### Calculated change in volume per atom and distance to the site's neighbours for point defects in crystals that contain tungsten

Below are the change in volume per atom and distance to the site's neighbours of 8 point defects in crystals that contain tungsten. All values were calculated with PBEsol using VASP 6.6.1.

| crystal | crystal structure | defect | change in volume (%) | mean distance to neighbours (Å) |
|---|---|---|---|---|
| WMoN2 | P3m1 | 12.5% S | 4.9 | 2.487 |
| HfWN2 | Pmm2 | S-doped, cell of 32 atoms | 2.7 | 2.341 |
| WB2 | P6_3/mmc | S-doped, cell of 24 atoms | 2.2 | 1.981 |
| Hf3W3C5 | Cm | 20% B | 2.0 | 2.247 |
| HfWO5 | Pmma | Ta-doped, cell of 28 atoms | 1.4 | 1.967 |
| Cs2WCl6 | Fm-3m | O-doped, cell of 36 atoms | 0.0 | 1.724 |
| ZrWC2 | R-3m | Hf-doped, cell of 28 atoms | -0.3 | 2.279 |
| Al5CuWMo | P4/mmm | Co-doped, cell of 32 atoms | -0.9 | 2.735 |

The largest distance to the site's neighbours in the table belongs to Co-doped Al5CuWMo (2.735 Å), the smallest to O-doped Cs2WCl6 (1.724 Å). There is no clear link between distance to the site's neighbours and change in volume per atom among these crystals.